Crystals that contain tellurium: minimum direct gap and formation energy

We calculated the minimum direct gap and formation energy of 10 crystals that contain tellurium. The method was PBEsol, and the program was the unnamed code. The mean atomic mass is given for reference. It is obtained from the formula, not from the calculations. The calculations do not establish that each crystal can be made. Some of the crystals exist only on paper.

\begin{tabular}{lrrrr}
\hline
crystal & structure & minimum direct gap (eV) & mean atomic mass (u) & formation energy (eV/atom) \\
\hline
W3TeO12 & Pmm2 & 1.43 & 54.44 & -1.8410 \\
SrPtTeO6 & P312 & 2.40 & 56.25 & -1.4975 \\
Mg2PbTe2Se & Cm & 1.47 & 98.33 & -0.6750 \\
Zn4BeTe2Se3 & Imm2 & 1.20 & 76.26 & -0.5373 \\
SnPb3Te2Se2 & R3m & 0.19 & 144.18 & -0.4285 \\
Al2Cu2Te3S & C2 & 0.99 & 74.49 & -0.4006 \\
LiGa2CuTe4 & I-42m & 0.24 & 90.04 & -0.3872 \\
Cd4HgTe5 & I-4 & 0.35 & 128.82 & -0.3333 \\
GaInHgTe4 & I-4 & 0.62 & 127.93 & -0.2599 \\
Pb2TeSe & R3m & 1.07 & 155.24 & -0.2282 \\
\hline
\end{tabular}

Of all crystals listed, Pb2TeSe has the highest formation energy (-0.2282 eV/atom). W3TeO12 has the lowest formation energy (-1.8410 eV/atom). The mean atomic mass generally increases with the formation energy. This holds for most, though not necessarily all, of the crystals. The trend does not hold for Al2Cu2Te3S and Mg2PbTe2Se. Al2Cu2Te3S has a higher formation energy than Mg2PbTe2Se (-0.4006 eV/atom and -0.6750 eV/atom). Its mean atomic mass of 74.49 u is still lower than the 98.33 u of Mg2PbTe2Se.